Using the unnamed code with HSE06, the minimum direct gap, electron affinity, surface energy and mean nearest-neighbour distance were calculated for 12 films that contain zinc. The table shows the results.

| crystal | crystal structure | film | minimum direct gap (eV) | electron affinity (eV) | surface energy (J/m²) | mean nearest-neighbour distance (Å) |
|---|---|---|---|---|---|---|
| LaZnPO(101) | P4/nmm | 3.6 Å | 2.6 | 1.667 | 0.7 | 2.29 |
| Ba2ZnAsN(010) | P2_1/m | 6.2 Å | 0.8 | 2.498 | 0.8 | 2.23 |
| Zn2GeSnAs4(100) | I-4 | 14.4 Å | 1.1 | 4.487 | 0.9 | 2.46 |
| MgZn2Hg2Te5(100) | I-4m2 | 6.7 Å | 1.7 | 3.761 | 0.2 | 2.70 |
| Mg2ZnCdSe4(100) | I-42m | 14.8 Å | 1.5 | 5.147 | 1.1 | 2.46 |
| ZnGeO3(100) | Pnma | 10.1 Å | 3.4 | 4.281 | 1.0 | 1.87 |
| ZnTe(11-20) | P6_422 | 9.2 Å | 1.3 | 3.874 | 0.3 | 2.62 |
| Sr2ZnBiP(010) | P2_1/m | 8.9 Å | 1.3 | 3.028 | 0.7 | 2.60 |
| Sr2ZnAsP(110) | Cmc2_1 | 16.3 Å | 1.3 | 1.720 | 0.9 | 2.66 |
| MgZn2N2(10-11) | P-3m1 | 12.8 Å | 1.3 | 2.965 | 1.0 | 2.06 |
| ZnInAsTe(11-20) | R3m | 10.7 Å | 1.5 | 3.983 | 0.4 | 2.54 |
| TiZnO3(10-11) | R-3 | 12.5 Å | 4.7 | 3.073 | 1.1 | 1.86 |

For the 3 crystals that contain tellurium, the surface energy averages 0.3 J/m². The other crystals average 0.9 J/m². In most cases, a crystal with a higher surface energy has a smaller mean nearest-neighbour distance.

Compare Sr2ZnAsP(110) with LaZnPO(101). The surface energy of Sr2ZnAsP(110) is higher (0.9 J/m² against 0.7 J/m²), while its mean nearest-neighbour distance is larger (2.66 Å against 2.29 Å). Likewise, Mg2ZnCdSe4(100) does not fit the pattern when set beside Ba2ZnAsN(010). Its surface energy is higher (1.1 J/m² against 0.8 J/m²), yet the mean nearest-neighbour distance of Mg2ZnCdSe4(100) is larger than that of Ba2ZnAsN(010), 2.46 Å against 2.23 Å.